**Computed longitudinal speed of sound, Young's modulus, bulk modulus and formation energy of crystals of three elements**

The table lists longitudinal speed of sound, Young's modulus, bulk modulus and formation energy for 11 crystals of three elements. All values were calculated with PET-OMAD-S in UPET.

| crystal | longitudinal speed of sound (km/s) | Young's modulus (GPa) | bulk modulus (GPa) | formation energy (eV/atom) |
|---|---|---|---|---|
| In2PBr (Pmn2_1) | 2.9 | 35.57 | 27.8 | −0.24 |
| InMo3Te3 (P6_3/m) | 3.0 | 58.00 | 37.3 | −0.21 |
| HgCdTe2 (P6_3mc) | 2.8 | 28.08 | 38.7 | −0.25 |
| Hg5TeSe4 (Imm2) | 2.8 | 36.06 | 46.4 | −0.18 |
| Zn6Te5S (P31m) | 3.9 | 62.48 | 52.3 | −0.45 |
| Cu3AgBr4 (Pm-3m) | 3.5 | 26.84 | 66.0 | −0.17 |
| CuBSe2 (P3m1) | 4.6 | 64.93 | 85.9 | 0.07 |
| HfNbAl6 (Cmmm) | 6.4 | 205.53 | 111.6 | −0.39 |
| InPd2As (Pmn2_1) | 4.2 | 97.84 | 122.5 | −0.46 |
| HfTiSi4 (F222) | 6.4 | 222.53 | 133.8 | −0.61 |
| In3BN4 (P-43m) | 6.4 | 220.02 | 170.4 | −0.07 |

The Young's modulus and the longitudinal speed of sound tend to rise together in this table. The tendency fails for Hg5TeSe4 and Cu3AgBr4. The Young's modulus is 36.06 GPa for Hg5TeSe4 and 26.84 GPa for Cu3AgBr4. The longitudinal speed of sound is 2.8 km/s for Hg5TeSe4 and 3.5 km/s for Cu3AgBr4, so that of Hg5TeSe4 is lower. Split the table by whether the crystals contain tellurium. The 4 that do have a mean longitudinal speed of sound of 3.1 km/s. The others have a mean of 4.9 km/s.